The table lists 14 crystals with the wurtzite structure together with their band gaps, as calculated with TASK in GPAW 26.7.0. The crystal structures were relaxed beforehand with r2SCAN. The mean atomic mass in the table follows from the formula alone, so no calculation was needed for it.

| crystal | mean atomic mass (u) | band gap (eV) |
|---|---|---|
| AlN | 20.49 | 5.87 |
| BP | 20.89 | 1.29 |
| AlP | 28.98 | 2.97 |
| ZnO | 40.69 | 2.04 |
| GaP | 50.35 | 2.33 |
| AlAs | 50.95 | 2.89 |
| MgSe | 51.64 | 5.13 |
| InN | 64.41 | 0.47 |
| CdS | 72.23 | 2.67 |
| InP | 72.90 | 1.85 |
| SiSn | 73.40 | 0.84 |
| MgTe | 75.95 | 4.88 |
| CdSe | 95.69 | 2.02 |
| ZnTe | 96.49 | 2.65 |

We see no clear relation between the mean atomic mass and the band gap in this table. The band gap ranges from 0.47 eV for InN up to 5.87 eV for AlN. Splitting the table, we find a mean band gap of 3.91 eV for the 3 crystals that contain aluminium and 2.38 eV for the others.